Computed densities of states near the Fermi level across a set of crystals of two elements

This table reports the densities of states near the Fermi level of 16 crystals of two elements, calculated with optB88-vdW using Quantum ESPRESSO 7.5. The geometries used here come from an earlier relaxation with r2SCAN. The mean atomic mass is not a calculated result but follows directly from the chemical formula.

<table>
<tr><th>crystal</th><th>DOS within 0.2 eV of the Fermi level (states/eV per atom)</th><th>mean atomic mass (u)</th></tr>
<tr><td>Ge7Sn (P-43m)</td><td>0.051</td><td>78.4</td></tr>
<tr><td>PtIr7 (Fmm2)</td><td>1.280</td><td>192.6</td></tr>
<tr><td>Ge7C (P-43m)</td><td>0.096</td><td>65.1</td></tr>
<tr><td>MoP2 (Cmc2_1)</td><td>0.173</td><td>52.6</td></tr>
<tr><td>Hf3Pt (Pm-3n)</td><td>1.118</td><td>182.6</td></tr>
<tr><td>CdTe (rock salt)</td><td>0.508</td><td>120.0</td></tr>
<tr><td>TaGe (zinc blende)</td><td>0.829</td><td>126.8</td></tr>
<tr><td>Pt2Mo (Immm)</td><td>0.639</td><td>162.0</td></tr>
<tr><td>Hf2Ge (I4/mcm)</td><td>0.415</td><td>143.2</td></tr>
<tr><td>PtW3 (Pm-3n)</td><td>0.922</td><td>186.7</td></tr>
<tr><td>MoP2 (C2/m)</td><td>0.247</td><td>52.6</td></tr>
<tr><td>GePb (zinc blende)</td><td>0.177</td><td>139.9</td></tr>
<tr><td>Nb3Pt (Pm-3n)</td><td>1.312</td><td>118.4</td></tr>
<tr><td>InSe (I4/mmm)</td><td>0.295</td><td>96.9</td></tr>
<tr><td>Al3Ru2 (I4/mmm)</td><td>0.259</td><td>56.6</td></tr>
<tr><td>GeSn (zinc blende)</td><td>0.046</td><td>95.7</td></tr>
</table>

There is a general tendency for the mean atomic mass to be higher where the density of states near the Fermi level is higher. An exception is Nb3Pt: its density of states near the Fermi level (1.312 states/eV per atom) is higher than that of Pt2Mo (0.639 states/eV per atom), yet its mean atomic mass, 118.4 u, is lower than that of Pt2Mo (162.0 u).